The table below lists the volume per atom, formation energy and density of 16 crystals of space group P6/mmm, calculated with r2SCAN in GPAW. The mean atomic mass column is taken from the formula rather than from the calculations.

| crystal | volume per atom (Å³) | mean atomic mass (u) | formation energy (eV/atom) | density (g/cm³) |
|---|---|---|---|---|
| BaSb2 | 36.651 | 127 | -0.766 | 5.8 |
| MgCo6Si6 | 11.714 | 42 | -0.341 | 6.0 |
| LuNi5 | 12.949 | 78 | -0.306 | 10.0 |
| YV6Sn6 | 18.502 | 85 | -0.273 | 7.6 |
| RhPb | 21.117 | 155 | -0.173 | 12.2 |
| LaZn3Si2 | 18.125 | 65 | -0.172 | 6.0 |
| CaCu5 | 14.917 | 60 | -0.116 | 6.6 |
| MgCo6Ge6 | 12.806 | 63 | -0.104 | 8.1 |
| CaZn10Cd | 16.757 | 67 | -0.059 | 6.7 |
| NaAlAg3 | 19.318 | 75 | -0.033 | 6.4 |
| Ca2PtGe3 | 28.353 | 82 | -0.024 | 4.8 |
| Ba2PtGe3 | 41.435 | 115 | 0.027 | 4.6 |
| Sr2PtGe3 | 33.935 | 98 | 0.031 | 4.8 |
| BaLi2 | 39.280 | 50 | 0.043 | 2.1 |
| ScC2 | 8.351 | 23 | 0.358 | 4.6 |
| ZrC2 | 9.794 | 38 | 0.663 | 6.5 |

- The volume per atom ranges from 8.351 Å³ for ScC2 to 41.435 Å³ for Ba2PtGe3.
- Sorting the table by volume per atom shows the mean atomic mass generally increasing as well, with some exceptions.
- For BaLi2 and LuNi5 the pattern is reversed: BaLi2 has the larger volume per atom (39.280 Å³ vs 12.949 Å³) but the lower mean atomic mass (50 u vs 78 u).
- The volume per atom increases at each step along Ca2PtGe3 28.353 Å³, Sr2PtGe3 33.935 Å³, Ba2PtGe3 41.435 Å³, in which a single element is replaced by the next one down its group.
- The 3 crystals that contain barium have a mean volume per atom of 39.122 Å³, compared with 17.434 Å³ for the rest.